## Crystals of the CsCl type that contain iodine: calculated density and volume per atom

The density and volume per atom of 8 crystals of the CsCl type that contain iodine were calculated with PBE, using the unnamed code, and are collected in the table. The mean atomic mass follows from the formula alone and was not calculated.

| crystal | density (g/cm³) | mean atomic mass (u) | volume per atom (Å³) |
|---|---|---|---|
| NaI | 3.71 | 75 | 33.5 |
| VI | 6.10 | 89 | 24.2 |
| CrI | 5.51 | 89 | 27.0 |
| MnI | 6.24 | 91 | 24.2 |
| CuI | 6.51 | 95 | 24.3 |
| AsI | 6.45 | 101 | 26.0 |
| AgI | 6.80 | 117 | 28.6 |
| CdI | 6.34 | 120 | 31.3 |

For the majority of entries, a higher density is accompanied by a higher mean atomic mass. CuI and CdI depart from this tendency. CuI has the higher density (6.51 g/cm³ against 6.34 g/cm³), yet its mean atomic mass (95 u) is lower than that of CdI (120 u). Density is the mean atomic mass divided by the volume per atom. With the mass in u and the volume in Å³, the quotient is multiplied by 1.6605 to give g/cm³. The density ranges from 3.71 g/cm³ for NaI to 6.80 g/cm³ for AgI.